For 7 crystals that contain molybdenum, the elastic constant C13, maximum zone-centre phonon frequency without LO shift and Poisson's ratio were calculated with r2SCAN+rVV10, using VASP 6.6.1, and the results are collected in the following table.

\begin{tabular}{lrrrr}
\hline
crystal & structure & C13 (GPa) & max. phonon at Γ, no LO shift (cm⁻¹) & Poisson's ratio \\
\hline
MoAsBr & R3m & 18 & 315.2 & 0.239 \\
MoTeS & R3m & 16 & 416.1 & 0.233 \\
MoTeSe & R3m & 15 & 320.9 & 0.231 \\
WMoO4 & P-6m2 & 14 & 743.1 & 0.263 \\
MoTe2 & P6\_3/mmc & 12 & 292.5 & 0.203 \\
WMoTe4 & P-6m2 & 12 & 290.6 & 0.194 \\
MoS2 & P6\_3/mmc & 11 & 472.6 & 0.222 \\
\hline
\end{tabular}

MoAsBr shows the highest elastic constant C13 in the table (18 GPa), while the lowest belongs to MoS2 (11 GPa). On the whole, the crystals with the higher elastic constant C13 are also those with the higher Poisson's ratio. Not every pair follows this pattern. For MoTeS the elastic constant C13 is 16 GPa and for WMoO4 it is 14 GPa, so MoTeS has the higher elastic constant C13, yet the Poisson's ratio of MoTeS, 0.233, is lower than the 0.263 of WMoO4.